For 7 point defects in crystals that contain platinum I ran r2SCAN calculations in the unnamed plane-wave code to get the maximum atomic spin moment and density of states near the Fermi level. The values are in the table. The structures are not relaxed at this level. I took them from a PBEsol relaxation done beforehand.

\begin{tabular}{lrrrr}
\hline
crystal & crystal structure & defect & max. spin moment of an atom (μB) & DOS within 0.4 eV of the Fermi level (states/eV per atom) \\
\hline
AuPt7 & Fm-3m & Ni-doped, cell of 32 atoms & 1.111 & 1.159 \\
CoCuPt2 & Pmmm & Pt vacancy, cell of 31 atoms & 2.255 & 0.627 \\
Fe6CoPt & R-3m & Fe-on-Pt antisite, cell of 32 atoms & 2.981 & 0.412 \\
Fe12PdPt3 & I4/mmm & Pt vacancy (site 2 of 2), cell of 31 atoms & 3.029 & 0.836 \\
Fe3NiPdPt & Amm2 & Ru-doped, cell of 36 atoms & 3.158 & 0.572 \\
MnFe6Pt & P4/mmm & Fe-on-Mn antisite, cell of 32 atoms & 3.180 & 0.736 \\
FeNiPt2 & P4/mmm & Pt-on-Fe antisite, cell of 32 atoms & 3.451 & 0.639 \\
\hline
\end{tabular}

The Pt-on-Fe antisite in FeNiPt2 has the largest maximum atomic spin moment in the table (3.451 μB), and Ni-doped AuPt7 has the smallest maximum atomic spin moment (1.111 μB). The maximum atomic spin moment does not follow the density of states near the Fermi level in any obvious way here.